Listed below are 10 chlorine-doped crystals that contain sulfur with their change in volume per atom and distance to the site's neighbours, calculated in VASP 6.6.1 at the r2SCAN+D3(BJ) level.

| crystal | crystal structure | defect | change in volume (%) | mean distance to neighbours (Å) |
|---|---|---|---|---|
| WMoSe2S2 | P-6m2 | Cl-doped, cell of 24 atoms | 0.853 | 2.53 |
| Sn2Se3S | P2/m | Cl-doped, cell of 24 atoms | 0.828 | 2.79 |
| TiSnSe2S2 | P3m1 | Cl-doped, cell of 24 atoms | 0.702 | 2.73 |
| Ga2SeS | P-6m2 | Cl-doped, cell of 32 atoms | 0.469 | 2.64 |
| Sn2SeS3 | P3m1 | Cl-doped, cell of 36 atoms | 0.410 | 2.77 |
| SnSeS | P3m1 | Cl-doped, cell of 36 atoms | 0.032 | 2.76 |
| PtSnS4 | C2/m | Cl-doped, cell of 36 atoms | 0.026 | 2.64 |
| HfSn2SeS5 | P3m1 | Cl-doped, cell of 36 atoms | -0.033 | 2.74 |
| Mo2TeSeS2 | P3m1 | Cl-doped, cell of 24 atoms | -0.157 | 2.53 |
| ZrHf2S6 | P-3m1 | Cl-doped, cell of 36 atoms | -0.175 | 2.67 |

The table shows no clear relation between the change in volume per atom and the distance to the site's neighbours. The mean distance to the site's neighbours is 2.74 Å among the 6 crystals that contain tin and 2.59 Å among the others.